Calculated maximum atomic spin moments of crystals that contain iron

This table holds calculated maximum atomic spin moments for 7 crystals that contain iron. The method is BLYP, and the program is SIESTA. Before these calculations, each structure was relaxed with PBE. Unlike the other columns, mean atomic mass is taken from the formula rather than calculated.

```json
[
  {"crystal": "FeWO4", "structure": "P2/c", "max. spin moment of an atom (μB)": 3.557, "mean atomic mass (u)": 51},
  {"crystal": "Fe4Co", "structure": "R-3m", "max. spin moment of an atom (μB)": 2.570, "mean atomic mass (u)": 56},
  {"crystal": "FeNi3", "structure": "Cu3Au type", "max. spin moment of an atom (μB)": 2.827, "mean atomic mass (u)": 58},
  {"crystal": "FeNi3", "structure": "Fm-3m", "max. spin moment of an atom (μB)": 2.807, "mean atomic mass (u)": 58},
  {"crystal": "Fe3Ge", "structure": "Cu3Au type", "max. spin moment of an atom (μB)": 2.227, "mean atomic mass (u)": 60},
  {"crystal": "FeCu3", "structure": "Fm-3m", "max. spin moment of an atom (μB)": 2.791, "mean atomic mass (u)": 62},
  {"crystal": "FeAg3", "structure": "Fm-3m", "max. spin moment of an atom (μB)": 3.033, "mean atomic mass (u)": 95}
]
```

The maximum atomic spin moment is largest for FeWO4, at 3.557 μB, and smallest for Fe3Ge, at 2.227 μB. Here maximum atomic spin moment says little about mean atomic mass.